Calculations with PBEsol in the unnamed plane-wave code gave the density, c-axis phonon-limited resistivity at 300 K, c-axis product of resistivity and mean free path and formation energy shown here. The set covers 13 crystals of space group P4/mmm.

```
crystal   density (g/cm³)  c-axis phonon-limited resistivity at 300 K (μΩ cm)  c-axis product of resistivity and mean free path (×10⁻¹⁶ Ω m²)  formation energy (eV/atom)
TaNbW2             16.152                                                 4.7                                                           6.612                       -0.07
TaCo2Ir            16.066                                                10.9                                                           8.475                       -0.42
Ru2WMo             13.850                                                16.1                                                           5.660                        0.06
InCuPd2            10.863                                                 4.9                                                          12.476                       -0.41
NbWGe4             10.202                                                39.5                                                          42.376                       -0.21
Cu5Ag               9.610                                                 2.2                                                           7.638                        0.05
In4AuPd             9.466                                                 7.2                                                          11.239                       -0.33
NbGaCo2             9.300                                                14.3                                                           9.027                       -0.26
TiAl2Ru3            8.295                                                13.3                                                           7.964                       -0.70
HfTiB2              8.174                                                10.2                                                           6.562                       -0.35
Al3Co2Ru            6.942                                                 6.7                                                          19.475                       -0.62
Al3Cu2Ru            6.569                                                 9.7                                                          21.913                       -0.42
ZrTiN2              6.489                                                17.7                                                           6.296                       -1.85
```

The c-axis phonon-limited resistivity at 300 K spans from 2.2 μΩ cm for Cu5Ag to 39.5 μΩ cm for NbWGe4. The c-axis phonon-limited resistivity at 300 K and the density show no clear relation in this table. Split the table by whether the crystals contain tungsten. The 3 that do have a mean c-axis phonon-limited resistivity at 300 K of 20.1 μΩ cm. The others have 9.7 μΩ cm.